In this section we look at 11 crystals of four elements, whose mean nearest-neighbour distance, maximum zone-centre phonon frequency without LO shift and minimum optical phonon frequency were calculated with PBE in VASP and are given in the table below.

| crystal | mean nearest-neighbour distance (Å) | max. phonon at Γ, no LO shift (cm⁻¹) | min. optical phonon at Γ (cm⁻¹) |
|---|---|---|---|
| YSc2AlN4 (R3m) | 2.24 | 652.29 | 117 |
| LaNbSi2O8 (I-4m2) | 1.76 | 1005.67 | 96 |
| K2NaGaAs2 (Ibam) | 2.90 | 214.97 | 69 |
| CuAuSnBi (P3m1) | 2.74 | 178.61 | 67 |
| Al4SbAsP2 (Cm) | 2.44 | 412.28 | 64 |
| Mg2CdSn2S5 (I4/mmm) | 2.65 | 292.60 | 42 |
| MnZnSb2O7 (C2) | 1.96 | 833.00 | 32 |
| Zn4Te2SeS (P3m1) | 2.49 | 290.72 | 32 |
| Cu2H2SO (Pm) | 1.49 | 3607.36 | -73 |
| LaLuAl2O6 (P4/mmm) | 2.01 | 818.18 | -111 |
| ZrTiGe2O6 (Fm-3m) | 2.13 | 857.26 | -249 |

On the whole, crystals with a higher maximum zone-centre phonon frequency without LO shift tend to have a smaller mean nearest-neighbour distance, although the trend is not without exceptions. K2NaGaAs2 is one case that doesn't fit. Its maximum zone-centre phonon frequency without LO shift of 214.97 cm⁻¹ is higher than the 178.61 cm⁻¹ of CuAuSnBi. Its mean nearest-neighbour distance of 2.90 Å is larger than the 2.74 Å of CuAuSnBi. In the table, K2NaGaAs2 has the largest mean nearest-neighbour distance and Cu2H2SO the smallest, with values of 2.90 Å and 1.49 Å respectively.

A negative phonon frequency in this table is the conventional way of writing an imaginary one, so its presence indicates that the structure, as given, is not stable.